For 15 crystals that contain oxygen we calculated the band gaps with HSE06@PBE in GPAW, and the table collects the results. The crystal structures were relaxed beforehand with r2SCAN, and these calculations start from those structures. The column with the mean atomic mass needs no calculation at all. You can read it off the formula.

\begin{tabular}{lrrr}
\hline
crystal & structure & mean atomic mass (u) & band gap (eV) \\
\hline
Sn2O3 & P2\_1/c & 57.1 & 1.983 \\
ZrGe3O8 & P-4m2 & 36.4 & 3.098 \\
K6Br4O & R-3c & 51.8 & 3.247 \\
PbSb2O6 & P-31m & 60.7 & 3.257 \\
CaZrHfPbO6 & F-43m & 61.3 & 4.604 \\
Mg5ZnO6 & P31m & 23.6 & 4.725 \\
BaZr2PbO6 & Cm & 62.3 & 5.063 \\
Ba3SrTa2O9 & P-3m1 & 67.0 & 5.215 \\
LaY2AlO6 & R3 & 44.0 & 5.779 \\
Li2CO3 & P6\_3/mmc & 12.3 & 5.867 \\
HfO2 & P3\_121 & 70.2 & 6.029 \\
Y2O3 & Pbcn & 45.2 & 6.169 \\
ZrHfO4 & Pban & 55.6 & 6.257 \\
YOF & R-3m & 41.3 & 6.786 \\
Mg2P2O7 & C2/m & 20.2 & 7.559 \\
\hline
\end{tabular}

The mean atomic mass and the band gap seem unrelated for these crystals, at least in any way the table makes clear. Group the crystals into those that contain yttrium, 3 of them, and the others. The mean band gap is 6.245 eV for the first group and 4.742 eV for the second.

One caution: from calculations like these we cannot tell whether all of these crystals can be made, and some of them exist only on paper.